Calculated elastic constant C13 and elastic constant C33 for crystals that contain hafnium

The table lists the elastic constant C13 and elastic constant C33 of 13 crystals that contain hafnium, calculated with PET-MAD-S 1.6 in UPET 0.3.1.

```json
[
  {"crystal": "HfZnN2 (R-3m)", "C13 (GPa)": 98.7, "C33 (GPa)": 340},
  {"crystal": "Li2HfWO6 (P4/m)", "C13 (GPa)": 49.8, "C33 (GPa)": 475},
  {"crystal": "HfInN2F (P-6m2)", "C13 (GPa)": 30.4, "C33 (GPa)": 490},
  {"crystal": "Zr2HfTa2N5 (R-3m)", "C13 (GPa)": 189.7, "C33 (GPa)": 341},
  {"crystal": "HfSi5C6 (P3m1)", "C13 (GPa)": 72.5, "C33 (GPa)": 477},
  {"crystal": "HfTiC (R3m)", "C13 (GPa)": 53.6, "C33 (GPa)": 249},
  {"crystal": "HfMo5N6 (P-6m2)", "C13 (GPa)": 172.9, "C33 (GPa)": 513},
  {"crystal": "La2HfS2N2 (P-6m2)", "C13 (GPa)": 38.9, "C33 (GPa)": 281},
  {"crystal": "HfBN2Cl (I-4m2)", "C13 (GPa)": 101.2, "C33 (GPa)": 333},
  {"crystal": "Hf2WMoN4 (P-6m2)", "C13 (GPa)": 109.6, "C33 (GPa)": 528},
  {"crystal": "HfMoCN (R3m)", "C13 (GPa)": 190.1, "C33 (GPa)": 413},
  {"crystal": "HfMoSiC (R3m)", "C13 (GPa)": 145.0, "C33 (GPa)": 333},
  {"crystal": "ZrHfN2 (P-6m2)", "C13 (GPa)": 101.0, "C33 (GPa)": 517}
]
```

In this table the elastic constant C33 and the elastic constant C13 show no clear relation. The elastic constant C13 is highest for HfMoCN, at 190.1 GPa, and lowest for HfInN2F, at 30.4 GPa. The elastic constant C33 hardly separates HfZnN2 (340 GPa) from Zr2HfTa2N5 (341 GPa). Their elastic constants C13, 98.7 GPa and 189.7 GPa, are clearly apart. The 4 crystals that contain molybdenum have a mean elastic constant C13 of 154.4 GPa, the others a mean of 81.8 GPa.